For 7 point defects in crystals that contain lithium, the maximum gap near the Fermi level, distance to the site's neighbours and change in volume per atom were calculated with PBE+D3(BJ) in VASP, and the results are collected in the table.

| crystal | crystal structure | defect | max. gap near the Fermi level (eV) | mean distance to neighbours (Å) | change in volume (%) |
|---|---|---|---|---|---|
| LiHO | P4/nmm | Mn-doped, −1% biaxial strain in the (001) plane, cell of 24 atoms | 1.94 | 2.06 | 0.731 |
| LiH2N | P4_2/ncm | 6.25% Mn | 1.19 | 2.31 | 3.241 |
| Li2AlInS4 | I-4 | Ga-doped, cell of 32 atoms | 3.06 | 2.30 | -1.651 |
| LiInI2Br2 | P2/m | Sn-doped, cell of 24 atoms | 1.35 | 2.93 | 0.108 |
| Li3LaSeC | P3m1 | P-doped, cell of 24 atoms | 1.37 | 2.52 | -0.843 |
| LiInO2 | P4/nmm | 12.5% Mg, +1.5% biaxial strain in the (001) plane | 1.23 | 1.93 | 1.167 |
| LiC | Immm | 6.25% Mg, −1.5% biaxial strain in the (100) plane | 2.96 | 2.16 | -0.888 |

The change in volume per atom and the maximum gap near the Fermi level broadly move in opposite directions: where the change in volume per atom is larger, the maximum gap near the Fermi level is mostly smaller. Mn-doped LiHO and Sn-doped LiInI2Br2 go against this tendency. The change in volume per atom of Mn-doped LiHO is larger (0.731 % against 0.108 %), while its maximum gap near the Fermi level is larger: 1.94 eV against 1.35 eV. Of the crystals in the table, LiH2N with 6.25% Mn has the largest change in volume per atom at 3.241 %, and Ga-doped Li2AlInS4 has the smallest, at -1.651 %.